## Band gap and maximum atomic spin moment of crystals that contain fluorine

For 7 crystals that contain fluorine, the table gives band gap and maximum atomic spin moment. The values come from TPSS calculations run in VASP. Before these calculations, all structures had been relaxed with r2SCAN. Unlike the other columns, the mean atomic mass needs no calculation beyond the formula.

```json
[
  {"crystal": "Mg2ZnNiF8", "structure": "P-1", "band gap (eV)": 2.393, "max. spin moment of an atom (μB)": 1.718, "mean atomic mass (u)": 27},
  {"crystal": "Mg4Zn2CoNiF16", "structure": "P-1", "band gap (eV)": 1.537, "max. spin moment of an atom (μB)": 2.707, "mean atomic mass (u)": 27},
  {"crystal": "LiCu2F6", "structure": "P321", "band gap (eV)": 0.000, "max. spin moment of an atom (μB)": 0.980, "mean atomic mass (u)": 28},
  {"crystal": "KNiF3", "structure": "cubic perovskite", "band gap (eV)": 2.106, "max. spin moment of an atom (μB)": 1.606, "mean atomic mass (u)": 31},
  {"crystal": "RbMnF3", "structure": "cubic perovskite", "band gap (eV)": 3.045, "max. spin moment of an atom (μB)": 4.488, "mean atomic mass (u)": 39},
  {"crystal": "HfTiF6", "structure": "Fm-3m", "band gap (eV)": 0.000, "max. spin moment of an atom (μB)": 1.593, "mean atomic mass (u)": 43},
  {"crystal": "MnTlF3", "structure": "cubic perovskite", "band gap (eV)": 2.012, "max. spin moment of an atom (μB)": 4.486, "mean atomic mass (u)": 63}
]
```

Maximum atomic spin moment ranges from 0.980 μB for LiCu2F6 up to 4.488 μB for RbMnF3. As a rule, the entries with a larger band gap are also those with a larger maximum atomic spin moment. Compare Mg2ZnNiF8 with MnTlF3. Mg2ZnNiF8 has the larger band gap, 2.393 eV against 2.012 eV, and still its maximum atomic spin moment of 1.718 μB is smaller than the 4.486 μB of MnTlF3.